The table below lists the c-axis phonon-limited resistivity at 300 K and Poisson's ratio of 17 crystals of space group P4/nmm. All values were calculated with PBEsol in the unnamed code.

| crystal | c-axis phonon-limited resistivity at 300 K (μΩ cm) | Poisson's ratio |
|---|---|---|
| TiVSi | 50 | 0.35 |
| WSiGe | 12 | 0.18 |
| ZrTiGe | 48 | 0.35 |
| YTiGa | 130 | 0.30 |
| ZrVN | 18 | 0.25 |
| ZrPtGe2 | 45 | 0.27 |
| HfNbN | 34 | 0.28 |
| HfNbC2 | 27 | 0.20 |
| ZrNbC2 | 25 | 0.21 |
| TaRuGe | 38 | 0.34 |
| ZrHfN2 | 14 | 0.25 |
| TaVN | 39 | 0.27 |
| RuSiGe | 22 | 0.28 |
| LaGaRu | 54 | 0.35 |
| HfTaC2 | 23 | 0.20 |
| LaMgBN | 86 | 0.26 |
| ZrCoGe2 | 28 | 0.24 |

There is a general tendency for the Poisson's ratio and the c-axis phonon-limited resistivity at 300 K to rise together, so a higher Poisson's ratio usually comes with a higher c-axis phonon-limited resistivity at 300 K. TaRuGe and LaMgBN go against this tendency. TaRuGe has the higher Poisson's ratio of the two (0.34 against 0.26), but its c-axis phonon-limited resistivity at 300 K (38 μΩ cm) is lower than that of LaMgBN (86 μΩ cm).

Looking at the c-axis phonon-limited resistivity at 300 K, the two ends of the range are YTiGa with 130 μΩ cm and WSiGe with 12 μΩ cm. The mean c-axis phonon-limited resistivity at 300 K is 76 μΩ cm for the 3 crystals that contain titanium and 33 μΩ cm for the others.